Values: maximum shift of a host atom and defect formation energy of 7 point defects in crystals that contain tantalum, obtained from PBE calculations run in VASP 6.6.1.

```
crystal     crystal structure                                                                      defect  max. shift of a host atom (Å)  defect formation energy (eV)
Ti2TaNbRu4             P4/mmm                                         Nb-on-Ru antisite, cell of 32 atoms                          0.039                          -0.1
TaW2Si6                  Fmmm                                                 W vacancy, cell of 26 atoms                          0.058                           3.7
TiTaSi2                  Immm  Ta-on-Ti antisite, +1% biaxial strain in the (010) plane, cell of 32 atoms                          0.062                           0.7
TaMo3N4                 P-3m1                                                Ta vacancy, cell of 31 atoms                          0.088                           0.6
Ta2Al5Ag               P4/mmm                                                Ag vacancy, cell of 31 atoms                          0.136                           0.7
TaNbN2                     Pm                                  Ta vacancy (site 3 of 3), cell of 23 atoms                          0.165                           4.1
LaYTa2O8                   P2                                           La interstitial, cell of 25 atoms                          0.969                           4.2
```

The largest maximum shift of a host atom belongs to the La interstitial in LaYTa2O8 (0.969 Å), the smallest to the Nb-on-Ru antisite in Ti2TaNbRu4 (0.039 Å). Broadly, maximum shift of a host atom and defect formation energy rise together, so a larger maximum shift of a host atom usually means a higher defect formation energy. The trend fails for the Ta vacancy in TaMo3N4 against the W vacancy in TaW2Si6. With the larger maximum shift of a host atom (0.088 Å against 0.058 Å), the Ta vacancy in TaMo3N4 has the lower defect formation energy (0.6 eV against 3.7 eV).

Defect energies are for neutral defects, with atoms exchanged with the pure elements.